Here we look at 14 crystals of space group R3 that contain selenium. For each one, PBEsol calculations in VASP gave the band gap, density, formation energy and volume per atom shown in the table. Band gaps from PBEsol usually fall short of measured values.

```
crystal      band gap (eV)  density (g/cm³)  formation energy (eV/atom)  volume per atom (Å³)
K6NbPSe8             1.847             3.35                       -0.95                30.717
Pd4Sb4Te3Se          0.000             8.39                       -0.40                22.682
Zn5CdSe4S2           1.156             5.11                       -0.67                22.198
Ag2WGeSe6            0.000             7.10                       -0.13                22.113
Li2WGeSe6            0.000             5.67                       -0.44                21.810
ScAlGa2Se6           0.737             5.24                       -0.79                21.708
Zn3Se2S              1.438             5.01                       -0.70                21.324
Zn6TeSeS4            1.388             4.77                       -0.68                21.082
Al3GaSe6             0.630             5.03                       -0.71                20.598
Li2TaVSe6            0.286             5.88                       -0.71                20.324
Pt3TeSe3S2           0.000             9.29                       -0.39                20.129
Pt3Se4S2             0.000             9.33                       -0.41                19.080
Co4Se3S5             0.000             6.27                       -0.45                13.975
Ni3SeS               0.000             6.99                       -0.39                13.632
```

In most cases a crystal with a higher density than another has a smaller band gap. One pair that goes against it is Zn5CdSe4S2 (density 5.11 g/cm³, band gap 1.156 eV) and Al3GaSe6 (density 5.03 g/cm³, band gap 0.630 eV). Zn5CdSe4S2 has the higher density, yet its band gap is larger. Compare Zn3Se2S and Al3GaSe6: the density is almost equal (5.01 g/cm³ against 5.03 g/cm³), while the band gap is 1.438 eV against 0.630 eV.